# Fermi velocity and density of states near the Fermi level across crystals of space group P4/mmm

The table lists the Fermi velocity and density of states near the Fermi level of 10 crystals of space group P4/mmm, calculated with PBEsol in Quantum ESPRESSO 7.5. The crystal structures had been relaxed beforehand with PBE. The mean atomic mass requires no calculation beyond the formula and is given for reference.

| crystal | mean Fermi velocity (×10⁵ m/s) | mean atomic mass (u) | DOS within 0.2 eV of the Fermi level (states/eV per atom) |
|---|---|---|---|
| HgPt | 9.86 | 197.8 | 0.3 |
| PtW | 4.43 | 189.5 | 0.8 |
| Hg2TeS | 6.47 | 140.2 | 0.5 |
| NbAlRu2 | 4.42 | 80.5 | 0.3 |
| NiRuGe2 | 3.93 | 76.3 | 0.6 |
| ZrHfN2 | 9.87 | 74.4 | 0.3 |
| HfGeN2 | 7.04 | 69.8 | 0.4 |
| FeCo2Ni | 3.15 | 58.1 | 0.9 |
| Al2NiRu | 5.27 | 53.4 | 0.4 |
| CoMoSi2 | 3.48 | 52.8 | 0.8 |

- In general, the Fermi velocity is lower where the density of states near the Fermi level is higher, although the trend is not strict.
- Hg2TeS and NbAlRu2 run against this tendency. The density of states near the Fermi level of Hg2TeS is higher (0.5 states/eV per atom against 0.3 states/eV per atom), yet its Fermi velocity is higher (6.47 ×10⁵ m/s against 4.42 ×10⁵ m/s).
- The Fermi velocity ranges from 3.15 ×10⁵ m/s for FeCo2Ni to 9.87 ×10⁵ m/s for ZrHfN2.
- For the 3 crystals that contain nickel, the Fermi velocity averages 4.12 ×10⁵ m/s. The remaining crystals average 6.51 ×10⁵ m/s.